The electron affinity, ionisation energy and minimum direct gap of films that contain indium

Here we summarize HSE06 calculations in VASP of the electron affinity, ionisation energy and minimum direct gap for 16 films that contain indium. All calculations start from structures relaxed with PBEsol.

| crystal | crystal structure | film | electron affinity (eV) | ionisation energy (eV) | minimum direct gap (eV) |
|---|---|---|---|---|---|
| ScGa2InN4(11-20) | P3m1 | 8.4 Å | 3.151 | 5.5 | 2.43 |
| YInTeSe(11-20) | R3m | 8.4 Å | 2.987 | 4.3 | 1.74 |
| GaIn2As3(100) | I-4m2 | 8.4 Å | 3.693 | 5.3 | 1.56 |
| InCuTe2(110) | I-42d | 4.4 Å | 3.613 | 5.3 | 1.79 |
| Ga2InSb2P(010) | Imm2 | 4.3 Å | 3.943 | 4.9 | 0.92 |
| Al3InO6(0001) | – | 9 Å, In at the surface | 2.074 | 5.5 | 3.45 |
| ScAl2InO6(010) | P2_1/c | 7.7 Å | 3.400 | 7.4 | 4.01 |
| ScInN2(11-20) | – | 7 Å, Sc at the surface | 2.898 | 5.2 | 2.50 |
| InAlSb2(11-20) | R3m | 4.5 Å | 3.487 | 5.4 | 2.02 |
| Al5InAs6(010) | Cm | 6.1 Å | 4.885 | 5.7 | 0.99 |
| GaInSbP(11-20) | P3m1 | 8.4 Å | 3.614 | 5.3 | 1.94 |
| Sc2GaInO6(10-10) | P-3m1 | 11.7 Å | 2.931 | 6.3 | 3.54 |
| AlIn2As3(100) | Imm2 | 8.4 Å | 3.626 | 5.5 | 1.91 |
| La2ScInO6(010) | P2_1/c | 5.7 Å | 1.589 | 5.8 | 4.25 |
| AlInP2(11-20) | P3m1 | 8.0 Å | 3.559 | 6.0 | 2.60 |
| In2Te5(100) | I4/m | 12.0 Å | 4.199 | 5.9 | 1.77 |

In this table, Al5InAs6(010) has the largest electron affinity, at 4.885 eV, and La2ScInO6(010) the smallest, at 1.589 eV. Crystals with a larger minimum direct gap mostly have a smaller electron affinity, though the trend is not strict. One exception is ScAl2InO6(010), with a minimum direct gap of 4.01 eV and an electron affinity of 3.400 eV, compared with ScInN2(11-20), with a minimum direct gap of 2.50 eV and an electron affinity of 2.898 eV. Its minimum direct gap is larger, but its electron affinity is larger. GaInSbP(11-20) and YInTeSe(11-20) also go against the tendency. The minimum direct gap of GaInSbP(11-20) is larger (1.94 eV against 1.74 eV), but its electron affinity (3.614 eV) is larger than that of YInTeSe(11-20) (2.987 eV). Averaged over the 4 crystals that contain oxygen, the electron affinity is 2.498 eV. For the rest of the table it is 3.638 eV.